The table lists the substitution energy and distance to the site's neighbours of 13 arsenic-doped crystals, calculated with PET-OMat-S+D3(BJ) in UPET.

| crystal | crystal structure | defect | substitution energy (eV) | mean distance to neighbours (Å) |
|---|---|---|---|---|
| Ga4SnSb2Se | I-42m | As-doped, cell of 40 atoms | −0.4 | 2.49 |
| YPtSb | half-Heusler | As-doped, cell of 24 atoms | 0.4 | 2.82 |
| Ga2TeSe | P-6m2 | As-doped, cell of 32 atoms | 0.7 | 2.43 |
| WMoSe3S | P3m1 | As-doped, −2% biaxial strain in the (0001) plane, cell of 24 atoms | 1.0 | 2.57 |
| MoSe2 | R3m | As-doped, −0.75% biaxial strain in the (0001) plane, cell of 36 atoms | 1.1 | 2.56 |
| InSe | R3m | As-doped, cell of 28 atoms | 1.3 | 2.62 |
| Ga4SeS3 | P3m1 | As-doped, −2.4% biaxial strain in the (0001) plane, cell of 32 atoms | 1.6 | 2.42 |
| Mo2SeS3 | P3m1 | As-doped, cell of 24 atoms | 1.6 | 2.56 |
| TiSnSeS3 | P3m1 | As-doped, cell of 24 atoms | 1.7 | 2.60 |
| Si4SnC5 | I-4m2 | As-doped, cell of 50 atoms | 2.0 | 2.23 |
| GaCuSe2 | I-42d | As-doped, cell of 32 atoms | 2.1 | 2.60 |
| ZrHf2Se4S2 | Cm | As-doped, cell of 27 atoms | 2.5 | 2.65 |
| MgCd2S3 | P3m1 | As-doped, cell of 24 atoms | 3.2 | 2.55 |

At 2.82 Å, the distance to the site's neighbours of As-doped YPtSb is the largest in the table. That of As-doped Si4SnC5, 2.23 Å, is the smallest. No clear link between the substitution energy and the distance to the site's neighbours can be seen here. Crystals that contain tin (3 of them) have an average distance to the site's neighbours of 2.44 Å, and the others one of 2.58 Å.